Crystals of three elements: Debye temperature, mean nearest-neighbour distance and bulk modulus

The following table collects the calculated Debye temperature, mean nearest-neighbour distance and bulk modulus of 13 crystals of three elements. The calculations were carried out in VASP at the PBE level.

```json
[
  {"crystal": "GaIn3Bi4 (P-43m)", "elastic Debye temperature (K)": 143.8, "mean nearest-neighbour distance (Å)": 2.876, "bulk modulus (GPa)": 32},
  {"crystal": "ZrSiTe (P4/nmm)", "elastic Debye temperature (K)": 275.5, "mean nearest-neighbour distance (Å)": 2.792, "bulk modulus (GPa)": 38},
  {"crystal": "Y2PN (P4/mmm)", "elastic Debye temperature (K)": 492.6, "mean nearest-neighbour distance (Å)": 2.663, "bulk modulus (GPa)": 105},
  {"crystal": "In2AsP (P3m1)", "elastic Debye temperature (K)": 255.1, "mean nearest-neighbour distance (Å)": 2.610, "bulk modulus (GPa)": 53},
  {"crystal": "InAuP2 (P-4m2)", "elastic Debye temperature (K)": 216.1, "mean nearest-neighbour distance (Å)": 2.470, "bulk modulus (GPa)": 63},
  {"crystal": "Ga2AsP (P-4m2)", "elastic Debye temperature (K)": 370.0, "mean nearest-neighbour distance (Å)": 2.421, "bulk modulus (GPa)": 68},
  {"crystal": "FeTeS (P2_1/c)", "elastic Debye temperature (K)": 406.9, "mean nearest-neighbour distance (Å)": 2.395, "bulk modulus (GPa)": 111},
  {"crystal": "FePCl (Pmn2_1)", "elastic Debye temperature (K)": 478.1, "mean nearest-neighbour distance (Å)": 2.230, "bulk modulus (GPa)": 83},
  {"crystal": "YInN2 (P3m1)", "elastic Debye temperature (K)": 338.0, "mean nearest-neighbour distance (Å)": 2.211, "bulk modulus (GPa)": 110},
  {"crystal": "SiSeS (I2_12_12_1)", "elastic Debye temperature (K)": 261.2, "mean nearest-neighbour distance (Å)": 2.209, "bulk modulus (GPa)": 22},
  {"crystal": "HfVN2 (P4/mmm)", "elastic Debye temperature (K)": 582.4, "mean nearest-neighbour distance (Å)": 2.191, "bulk modulus (GPa)": 242},
  {"crystal": "ScAlN2 (R-3m)", "elastic Debye temperature (K)": 911.1, "mean nearest-neighbour distance (Å)": 2.128, "bulk modulus (GPa)": 219},
  {"crystal": "ZnCdO2 (P-4m2)", "elastic Debye temperature (K)": 292.6, "mean nearest-neighbour distance (Å)": 2.069, "bulk modulus (GPa)": 109}
]
```

The Debye temperature ranges from 143.8 K for GaIn3Bi4 to 911.1 K for ScAlN2. A higher Debye temperature goes, as a rule, with a higher bulk modulus. The tendency does not hold for FePCl and YInN2. With a Debye temperature of 478.1 K, FePCl exceeds YInN2 (338.0 K), but the bulk modulus of FePCl, 83 GPa, is lower than that of YInN2, 110 GPa. The tendency is also violated by ZrSiTe relative to InAuP2. With 275.5 K, the Debye temperature of ZrSiTe is higher than the 216.1 K of InAuP2, whereas the bulk modulus of ZrSiTe is lower, at 38 GPa against 63 GPa.